**Calculated maximum atomic spin moment and maximum gap near the Fermi level of point defects in crystals that contain nitrogen**

For each of 6 point defects in crystals that contain nitrogen, the workflow calculated the maximum atomic spin moment and maximum gap near the Fermi level with r2SCAN, using VASP 6.6.1. The results are collected in the following table. These calculations start from structures relaxed in a preceding step with PBE.

| crystal | crystal structure | defect | max. spin moment of an atom (μB) | max. gap near the Fermi level (eV) |
|---|---|---|---|---|
| Si3Ge3N8 | C2 | Bi-doped, cell of 28 atoms | 0.2 | 0.9 |
| Si2GeN4 | P2_1/m | Se-doped, cell of 28 atoms | 0.3 | 1.4 |
| AlBN2 | Cm | B interstitial, cell of 33 atoms | 0.3 | 1.6 |
| Ge3N4 | P6_3/m | Ga-doped, cell of 28 atoms | 0.2 | 2.1 |
| Si5GeN8 | Pm | Si vacancy (site 5 of 5), cell of 27 atoms | 0.7 | 2.9 |
| Si3N4 | P31c | Si vacancy (site 2 of 2), cell of 27 atoms | 0.7 | 3.5 |

Comparing the columns shows that a larger maximum gap near the Fermi level mostly accompanies a larger maximum atomic spin moment, even if the pattern has exceptions. A counterexample appears with Se-doped Si2GeN4 and Ga-doped Ge3N4: with 0.3 μB against 0.2 μB, Se-doped Si2GeN4 has the larger maximum atomic spin moment, and still its maximum gap near the Fermi level is smaller, at 1.4 eV compared with 2.1 eV. Among all entries, the Si vacancy in Si3N4 shows the largest maximum gap near the Fermi level and Bi-doped Si3Ge3N8 the smallest maximum gap near the Fermi level, with values of 3.5 eV and 0.9 eV respectively.